# Computed substitution energy and distance to the site's neighbours for point defects in crystals that contain selenium

The substitution energy and distance to the site's neighbours reported here for 18 point defects in crystals that contain selenium are calculated values. I obtained them with PBE, as implemented in GPAW, and list them in the table.

<table>
<tr><th>crystal</th><th>crystal structure</th><th>defect</th><th>substitution energy (eV)</th><th>mean distance to neighbours (Å)</th></tr>
<tr><td>ZrSeF2</td><td>P4/mmm</td><td>Sb-doped, cell of 32 atoms</td><td>5.855</td><td>2.2568</td></tr>
<tr><td>ZrSeS</td><td>Imma</td><td>P-doped, cell of 24 atoms</td><td>2.011</td><td>2.5815</td></tr>
<tr><td>GaCuSeS</td><td>I2_12_12_1</td><td>Hg-doped, cell of 32 atoms</td><td>1.479</td><td>2.6007</td></tr>
<tr><td>ZnBeSe2</td><td>I-42d</td><td>Al-doped, cell of 32 atoms</td><td>1.471</td><td>2.5095</td></tr>
<tr><td>Zn2TeSe</td><td>P3m1</td><td>I-doped, cell of 36 atoms</td><td>1.334</td><td>2.9243</td></tr>
<tr><td>BiSbTe2Se</td><td>–</td><td>As-doped, sheet, cell of 20 atoms</td><td>1.123</td><td>3.0439</td></tr>
<tr><td>Al2TeSe</td><td>–</td><td>Hg-doped, sheet, cell of 36 atoms</td><td>1.018</td><td>2.8475</td></tr>
<tr><td>Zn5Te3Se2</td><td>R3m</td><td>Ga-doped, cell of 30 atoms</td><td>0.983</td><td>2.7250</td></tr>
<tr><td>Ge4TeSe2S</td><td>R3m</td><td>As-doped, cell of 32 atoms</td><td>0.822</td><td>2.6214</td></tr>
<tr><td>Ta4SeS</td><td>–</td><td>Cl-doped, sheet, cell of 24 atoms</td><td>0.681</td><td>3.0897</td></tr>
<tr><td>SnSe2</td><td>I4_1/amd</td><td>Bi-doped, cell of 24 atoms</td><td>0.675</td><td>2.9019</td></tr>
<tr><td>GaCuSe2</td><td>I-42d</td><td>Zn-doped, cell of 32 atoms</td><td>0.192</td><td>2.4728</td></tr>
<tr><td>Ga2CuAgSe4</td><td>I-4</td><td>Zn-doped, cell of 32 atoms</td><td>-0.002</td><td>2.5317</td></tr>
<tr><td>PdSe2</td><td>Pa-3</td><td>Te-doped, cell of 24 atoms</td><td>-0.006</td><td>2.6626</td></tr>
<tr><td>Ge2SnTe2Se</td><td>P3m1</td><td>Ga-doped, cell of 24 atoms</td><td>-0.109</td><td>2.9298</td></tr>
<tr><td>Mo2TeSe2S</td><td>–</td><td>Ta-doped, sheet, cell of 36 atoms</td><td>-0.510</td><td>2.6850</td></tr>
<tr><td>TiSe2</td><td>–</td><td>Zr-doped, sheet, cell of 36 atoms</td><td>-0.559</td><td>2.6685</td></tr>
<tr><td>Cd3Se2S</td><td>P-3m1</td><td>Al-doped, cell of 24 atoms</td><td>-0.592</td><td>2.6804</td></tr>
</table>

In this table I find no clear relation between the distance to the site's neighbours and the substitution energy.

Each defect is treated as neutral, and atoms exchanged in forming it are referred to the pure elements.